### Values of maximum atomic spin moment, distance to the site's neighbours and maximum gap near the Fermi level calculated for point defects in crystals that contain bismuth

The table lists the calculated maximum atomic spin moment, distance to the site's neighbours and maximum gap near the Fermi level of 10 point defects in crystals that contain bismuth. All values were obtained with PBEsol in VASP 6.6.1.

\begin{tabular}{lrrrrr}
\hline
crystal & crystal structure & defect & max. spin moment of an atom (μB) & mean distance to neighbours (Å) & max. gap near the Fermi level (eV) \\
\hline
AlFeBi2O6 & R3 & Zn-doped, cell of 40 atoms & 3.69 & 2.11 & 0.415 \\
BiFeO3 & R3c & Mn-doped, cell of 30 atoms & 3.64 & 1.96 & 0.470 \\
BiSbTe3 & – & Mn-doped, sheet, cell of 20 atoms & 3.62 & 2.79 & 0.383 \\
ZrCoBi & half-Heusler & 25\% Fe & 1.17 & 2.67 & 0.247 \\
LiHf2BiO6 & R3 & Ni-doped, cell of 40 atoms & 1.01 & 2.29 & 0.842 \\
BiVO4 & I4\_1/a & Si-doped, cell of 24 atoms & 0.65 & 2.13 & 1.476 \\
KBiF6 & P4\_2/mcm & Sn-doped, cell of 32 atoms & 0.15 & 1.99 & 2.914 \\
Bi2SeO2 & I4/mmm & N-doped, cell of 25 atoms & 0.13 & 2.25 & 0.646 \\
Bi2SO2 & I4/mmm & N-doped, cell of 25 atoms & 0.13 & 2.24 & 0.871 \\
Li2BiAsO6 & R3 & Sn-doped, cell of 40 atoms & 0.07 & 2.08 & 1.626 \\
\hline
\end{tabular}

The maximum gaps near the Fermi level and maximum atomic spin moments in the table are broadly anticorrelated: crystals with a larger maximum gap near the Fermi level mostly show a smaller maximum atomic spin moment. Counter to this tendency, the maximum atomic spin moment of Si-doped BiVO4 (0.65 μB) is larger than that of N-doped Bi2SeO2 (0.13 μB), even though the maximum gap near the Fermi level of Si-doped BiVO4 is larger (1.476 eV vs 0.646 eV). Zn-doped AlFeBi2O6 and ZrCoBi with 25% Fe constitute a further exception. The maximum gap near the Fermi level of Zn-doped AlFeBi2O6 (0.415 eV) is larger than that of ZrCoBi with 25% Fe (0.247 eV), but its maximum atomic spin moment (3.69 μB) is larger than that of ZrCoBi with 25% Fe (1.17 μB).